# Calculated electron affinity, minimum direct gap and ionisation energy for films that contain oxygen

Calculated electron affinity, minimum direct gap and ionisation energy of 13 films that contain oxygen. Method LDA, program SIESTA. Crystal structures relaxed with HSE06 before these calculations.

\begin{tabular}{lrrrrr}
\hline
crystal & crystal structure & film & electron affinity (eV) & minimum direct gap (eV) & ionisation energy (eV) \\
\hline
ScTaO4(110) & P2/c & 3.7 Å & 3.436 & 3.660 & 7.01 \\
CuScO2(11-20) & R-3m & 6.4 Å & 2.314 & 2.599 & 4.87 \\
ZrGeO4(101) & I4\_1/a & 4.4 Å & 4.021 & 3.234 & 7.12 \\
CaAl2O4(010) & P2\_1/m & 7.5 Å & 1.454 & 4.295 & 5.72 \\
TaGaO4(001) & P2/c & 7.4 Å & 4.165 & 2.840 & 6.91 \\
K2Ge2Pb2O7(10-10) & P-3 & 10.0 Å & 2.315 & 2.315 & 4.62 \\
ZnGeO3(001) & Pnma & 10.0 Å & 5.729 & 1.575 & 7.16 \\
Li3AlGa2O6(010) & Cm & 4.6 Å & 4.152 & 2.383 & 6.43 \\
BaMoO4(001) & I4\_1/a & 6.3 Å & 2.704 & 4.026 & 6.73 \\
TaNO(110) & P2\_1/c & 7.0 Å & 3.871 & 1.856 & 5.57 \\
SrO2(100) & Cmcm & 5.2 Å & 0.626 & 3.203 & 3.83 \\
Ga2O3(010) & Pbcn & 10.0 Å & 5.947 & 0.975 & 6.92 \\
HfO2(101) & P4\_2/nmc & 8.8 Å & 2.992 & 4.225 & 7.04 \\
\hline
\end{tabular}

Of all entries, ZnGeO3(001) has the highest ionisation energy and SrO2(100) the lowest ionisation energy, with 7.16 eV and 3.83 eV. On the whole, the higher the ionisation energy, the larger the electron affinity. Against the trend, HfO2(101) has a higher ionisation energy than Li3AlGa2O6(010), 7.04 eV against 6.43 eV, while its electron affinity of 2.992 eV is smaller than the 4.152 eV of Li3AlGa2O6(010). The tendency also fails for ZrGeO4(101) and Ga2O3(010): with a higher ionisation energy than Ga2O3(010) (7.12 eV against 6.92 eV), ZrGeO4(101) still has a smaller electron affinity (4.021 eV against 5.947 eV). The ionisation energy of Ga2O3(010) (6.92 eV) is close to that of HfO2(101) (7.04 eV), while their electron affinity differs clearly, 5.947 eV against 2.992 eV.